# Density of states near the Fermi level and distance to the site's neighbours of point defects in crystals that contain tellurium

The table lists density of states near the Fermi level and distance to the site's neighbours for 17 point defects in crystals that contain tellurium, all computed with rev-vdW-DF2 in CP2K.

```
crystal     crystal structure                      defect  DOS within 0.4 eV of the Fermi level (states/eV per atom)  mean distance to neighbours (Å)
PtMoTe4                 P-6m2  Nb-doped, cell of 24 atoms                                                       0.46                             2.83
HfTe2               CdI2 type  As-doped, cell of 27 atoms                                                       0.23                             2.64
PtTeSe                   C2/m                    8.33% In                                                       0.33                             2.77
PdPtTe2                   R3m                      25% As                                                       0.53                             2.47
W2Te3Se                    Pm                      25% Nb                                                       0.36                             2.86
TaTeSe                  P-6m2  Bi-doped, cell of 24 atoms                                                       0.67                             3.08
HfTaTe4                 P-3m1  Bi-doped, cell of 24 atoms                                                       0.49                             3.04
HfTeSe                  P-6m2                    12.5% Ta                                                       0.46                             2.83
Hf2TeSe3                 P3m1   S-doped, cell of 24 atoms                                                       0.36                             2.58
ZrMoTe4                 P-6m2                    6.25% Br                                                       0.50                             2.69
Zr2AlAsTe2              P-4m2                      25% Ge                                                       0.28                             2.82
W3MoTe8                    Pm                    12.5% Br                                                       0.28                             2.81
Ge2Sb2Te5               P-3m1  Lu-doped, cell of 36 atoms                                                       0.22                             3.04
WSnTe4                  P-6m2                    6.25% Sb                                                       0.53                             2.78
PtTeS                   P-3m1  Sb-doped, cell of 24 atoms                                                       0.45                             2.71
TiPtTe2Se2                 Pm   S-doped, cell of 24 atoms                                                       0.33                             2.43
WMoTe3Se                   Pm                    16.7% Bi                                                       0.43                             2.93
```

In this set, the distance to the site's neighbours shows no clear trend with the density of states near the Fermi level.